We calculated the work function and density of states near the Fermi level of 11 films that contain titanium with r2SCAN, using GPAW 26.7.0, and list them in the following table. Crystal structures were taken from earlier PBE relaxations.

| crystal | crystal structure | film | work function (eV) | DOS within 0.2 eV of the Fermi level (states/eV per atom) |
|---|---|---|---|---|
| TiN(001) | rock salt | 12.7 Å | 2.8 | 0.4 |
| TiH2(101) | – | 8 Å, H at the surface | 4.0 | 0.5 |
| ZrTiSi2(010) | P2_1/m | 7.4 Å | 3.8 | 0.5 |
| TiGa6W(010) | C2/m | 3.8 Å | 4.1 | 0.6 |
| TiIrSi2(010) | Pmc2_1 | 4.7 Å | 4.9 | 0.6 |
| TiSiGe(001) | C2/c | 10.9 Å | 4.0 | 0.6 |
| TiTaSi2(11-20) | R-3m | 7.2 Å | 4.6 | 0.7 |
| TiGe2(001) | Fddd | 11.0 Å | 4.2 | 0.7 |
| TiAl(110) | P4/mmm | 12.0 Å | 4.1 | 0.8 |
| TiCoSi(100) | Pnma | 12.2 Å | 4.9 | 0.9 |
| Ti2AlGa(110) | Pmmm | 9.3 Å | 4.4 | 1.0 |

The density of states near the Fermi level is usually higher where the work function is larger. Compared with TiAl(110), TiIrSi2(010) has a larger work function (4.9 eV versus 4.1 eV) and yet a lower density of states near the Fermi level (0.6 states/eV per atom versus 0.8 states/eV per atom). The density of states near the Fermi level is highest for Ti2AlGa(110), at 1.0 states/eV per atom, and lowest for TiN(001), at 0.4 states/eV per atom.